## Computed values of lattice parameter a, electron mean free path at 300 K, c-axis phonon-limited resistivity at 300 K and electron–phonon coupling constant for crystals of space group I4/mcm that contain nickel

Calculations with PBEsol in the unnamed code were carried out for 6 crystals of space group I4/mcm that contain nickel, and the resulting lattice parameter a, electron mean free path at 300 K, c-axis phonon-limited resistivity at 300 K and electron–phonon coupling constant are tabulated below.

| crystal | a (Å) | electron mean free path at 300 K (nm) | c-axis phonon-limited resistivity at 300 K (μΩ cm) | electron–phonon coupling λ |
|---|---|---|---|---|
| Al5Ni | 6.1581 | 15 | 8 | 0.245 |
| In2Ni | 6.3394 | 11 | 14 | 0.398 |
| Ni2B | 4.9189 | 11 | 6 | 0.198 |
| Ta2Ni | 6.1616 | 2 | 37 | 0.617 |
| Zr2Ni | 6.4231 | 2 | 72 | 0.727 |
| Hf2Ni | 6.3490 | 2 | 100 | 0.587 |

On the whole, a larger lattice parameter a is accompanied by a higher c-axis phonon-limited resistivity at 300 K, though some exceptions occur. An exception to this is found in In2Ni and Ta2Ni. The lattice parameter a of In2Ni is larger (6.3394 Å against 6.1616 Å), yet its c-axis phonon-limited resistivity at 300 K is lower, at 14 μΩ cm compared with 37 μΩ cm. Although the lattice parameter a is almost equal for In2Ni (6.3394 Å) and Hf2Ni (6.3490 Å), a clear difference in c-axis phonon-limited resistivity at 300 K is found, 14 μΩ cm compared with 100 μΩ cm.